Below are the density of states near the Fermi level and density of 8 crystals of space group R-3m that contain arsenic. We calculated them with PBEsol, using GPAW 26.7.0.

```
crystal   DOS within 0.2 eV of the Fermi level (states/eV per atom)  density (g/cm³)
Rh4SnAs                                                       0.571           10.052
Rh4SiAs                                                       0.524            9.577
FeNiAs4                                                       0.580            7.321
CdSnAs2                                                       0.540            7.125
Cd6SbAs3                                                      0.261            6.455
SrCd2As2                                                      0.062            5.989
LiSn2As2                                                      0.302            5.738
SrZrAs2                                                       0.177            5.667
```

Crystals with a higher density tend to have a higher density of states near the Fermi level as well. The rule is not strict. Compare Rh4SnAs and FeNiAs4. Rh4SnAs has the higher density, 10.052 g/cm³ against 7.321 g/cm³. But its density of states near the Fermi level, 0.571 states/eV per atom, is lower than the 0.580 states/eV per atom of FeNiAs4. The density ranges from 5.667 g/cm³ for SrZrAs2 to 10.052 g/cm³ for Rh4SnAs.